# Effective electron mass and estimated Vickers hardness in a set of crystals that contain phosphorus

For 7 crystals that contain phosphorus, the effective electron mass and estimated Vickers hardness were calculated with PBEsol, using VASP 6.6.1, and are listed in the table.

```
crystal     structure  electron mass (mₑ)  estimated Vickers hardness (GPa)
B3P2N            P3m1                0.42                             23.25
GaB2As2P         P3m1                0.32                              9.74
Al3P2N         Cmc2_1                0.35                              8.55
Al6P5N           P31m                0.38                              7.45
Ga4InAs2P3         Cm                0.06                              6.62
Al6Sb2AsP3         C2                0.32                              5.61
AlIn4As3P2         C2                0.04                              4.71
```

On the whole, the estimated Vickers hardness and the effective electron mass rise together: a higher estimated Vickers hardness mostly goes with a larger effective electron mass. One exception is GaB2As2P. Its estimated Vickers hardness of 9.74 GPa is higher than the 7.45 GPa of Al6P5N, but its effective electron mass, 0.32 mₑ, is smaller than that of Al6P5N, 0.38 mₑ. At 0.42 mₑ, the effective electron mass of B3P2N is the largest in the set. At the other end is AlIn4As3P2, with 0.04 mₑ.